# Films with (11-20) faces that contain nitrogen: calculated density of states near the Fermi level and work function

For 15 films with (11-20) faces that contain nitrogen, we calculated the density of states near the Fermi level and work function using r2SCAN as implemented in VASP, and the results are collected here. Before the calculations, the structures were relaxed using PBEsol.

| crystal | crystal structure | film | DOS within 0.2 eV of the Fermi level (states/eV per atom) | work function (eV) |
|---|---|---|---|---|
| ZrNb3C2N2(11-20) | P3m1 | 4.6 Å | 0.715 | 3.729 |
| CrN(11-20) | P6_3/mmc | 4.0 Å | 0.713 | 4.276 |
| TaNbN(11-20) | P3m1 | 6.2 Å | 0.688 | 3.609 |
| TiNbN2(11-20) | P-6m2 | 8.7 Å | 0.595 | 4.019 |
| Sr2N(11-20) | R-3m | 5.7 Å | 0.588 | 2.228 |
| TaNbCN(11-20) | R-3m | 4.7 Å | 0.579 | 4.061 |
| ZrN(11-20) | NiAs type | 11.1 Å | 0.535 | 3.861 |
| WN(11-20) | WC type | 7.1 Å | 0.534 | 4.562 |
| TaN(11-20) | WC type | 8.8 Å | 0.476 | 4.576 |
| Hf2CN(11-20) | R-3m | 6.4 Å | 0.461 | 3.389 |
| TiAlN2(11-20) | P3m1 | 4.7 Å | 0.411 | 3.015 |
| Zr2Ti2CN3(11-20) | R3m | 4.7 Å | 0.367 | 3.092 |
| HfTaN2(11-20) | P-6m2 | 6.0 Å | 0.365 | 4.164 |
| ZrWN2(11-20) | P-6m2 | 7.3 Å | 0.267 | 2.745 |
| In2SbN(11-20) | R3m | 7.8 Å | 0.134 | 4.266 |

In this table, the work function and the density of states near the Fermi level show no clear relation.